**How crystals of space group R-3m compare in minimum optical phonon frequency, maximum zone-centre phonon frequency without LO shift and volume per atom**

What follows are the calculated minimum optical phonon frequency, maximum zone-centre phonon frequency without LO shift and volume per atom of 7 crystals of space group R-3m. The method was HSE06, and the program was VASP.

| crystal | min. optical phonon at Γ (cm⁻¹) | max. phonon at Γ, no LO shift (cm⁻¹) | volume per atom (Å³) |
|---|---|---|---|
| ZnGeN2 | 98 | 681.7 | 9.460 |
| ScInS2 | 46 | 321.5 | 22.771 |
| BaSrTe2 | 78 | 132.8 | 40.523 |
| LaCuO2 | 113 | 649.9 | 18.096 |
| MgHgS2 | 84 | 393.3 | 24.344 |
| HfZnN2 | 67 | 659.0 | 11.063 |
| ZnSiN2 | 115 | 769.9 | 8.503 |

The volume per atom spans a range from 8.503 Å³ for ZnSiN2 to 40.523 Å³ for BaSrTe2. Crystals with a larger volume per atom tend to have a lower maximum zone-centre phonon frequency without LO shift.

MgHgS2 and ScInS2 go against this tendency. MgHgS2 has the larger volume per atom, 24.344 Å³ against 22.771 Å³. Yet its maximum zone-centre phonon frequency without LO shift is higher, 393.3 cm⁻¹ against 321.5 cm⁻¹. The 3 crystals that contain zinc have a mean volume per atom of 9.675 Å³. The others average 26.434 Å³.